Distance to the site's neighbours and gap between filled and empty levels of selenium-doped crystals from calculation

The following table summarizes the distance to the site's neighbours and gap between filled and empty levels calculated for 6 selenium-doped crystals, where every calculation used rev-vdW-DF2 in CP2K.

```
crystal    crystal structure                      defect  mean distance to neighbours (Å)  gap between filled and empty levels (eV)
PbS                rock salt  Se-doped, cell of 32 atoms                             3.08                                      0.44
HgCdTe2                P-4m2  Se-doped, cell of 32 atoms                             2.73                                      0.00
ZrHfSnS6                P3m1  Se-doped, cell of 36 atoms                             2.70                                      0.79
Al3In2As5               Imm2  Se-doped, cell of 30 atoms                             2.68                                      0.00
SnS2                   Fd-3m  Se-doped, cell of 24 atoms                             2.57                                      0.73
Al2AsP                 P-4m2  Se-doped, cell of 32 atoms                             2.56                                      0.00
```

The gap between filled and empty levels does not follow the distance to the site's neighbours in any evident way across this set. The distance to the site's neighbours is largest for Se-doped PbS (3.08 Å) and smallest for Se-doped Al2AsP (2.56 Å).